Screening of crystals of space group I4/mmm that contain nickel by mean nearest-neighbour distance, degree of spin polarisation near the Fermi level and density

This table brings together the mean nearest-neighbour distance, degree of spin polarisation near the Fermi level and density of 9 crystals of space group I4/mmm that contain nickel. The numbers come from calculations with PBEsol in the unnamed plane-wave code.

| crystal | mean nearest-neighbour distance (Å) | degree of spin polarisation (%) | density (g/cm³) |
|---|---|---|---|
| Al2FeNi5 | 2.49 | 69.66 | 7.6 |
| Al2CoNi5 | 2.49 | 60.38 | 7.7 |
| MnGaNi2 | 2.50 | 7.19 | 8.7 |
| Fe2Ni | 2.44 | 7.62 | 8.7 |
| CrNi3 | 2.44 | 35.21 | 9.0 |
| FeNi3 | 2.47 | 67.33 | 9.1 |
| FeCo4Ni4 | 2.44 | 67.28 | 9.3 |
| Co2NiMo2 | 2.50 | 54.88 | 9.9 |
| NiCu2Ru | 2.54 | 49.59 | 10.1 |

Among these crystals, Al2FeNi5 has the highest degree of spin polarisation near the Fermi level, at 69.66 %, while MnGaNi2 has the lowest degree of spin polarisation near the Fermi level, at 7.19 %. In this table, the degree of spin polarisation near the Fermi level and the mean nearest-neighbour distance show no clear relation to each other.